We worked through 9 crystals of space group Immm in LAMMPS, computing the lattice parameter a, shear modulus, lattice parameter b and bulk modulus of each with MEAM, and the results went into the table below.

```
crystal   a (Å)  shear modulus (GPa)  b (Å)  bulk modulus (GPa)
Al6Co    2.8292                 39.8   3.81                  99
Cu4Pt    2.6268                 48.3   3.59                 158
Co3Cu2   2.5080                 58.5   3.60                 160
Ni3Pd2   2.6338                 62.2   3.57                 186
Ni2Pd    2.6159                 69.7   3.63                 188
FeCo4    2.4875                 77.7   3.62                 198
Ni6Pd    2.5524                 80.8   3.54                 187
Co2Ni3   2.4901                 88.8   3.54                 201
Co2Ni5   2.4898                 89.9   3.54                 197
```

Crystals whose shear modulus was higher usually had a lattice parameter b that was smaller, with some exceptions. Take Ni2Pd and Cu4Pt. Ni2Pd had a higher shear modulus (69.7 GPa vs. 48.3 GPa) but a larger lattice parameter b (3.63 Å vs. 3.59 Å), which went against the trend. We saw the same thing again with FeCo4 and Ni3Pd2. Of the two, FeCo4 had the higher shear modulus (77.7 GPa versus 62.2 GPa), and still it had the larger lattice parameter b, 3.62 Å versus 3.57 Å. Averaged over the 5 crystals that contain nickel, the lattice parameter b came to 3.56 Å, and over the rest to 3.66 Å.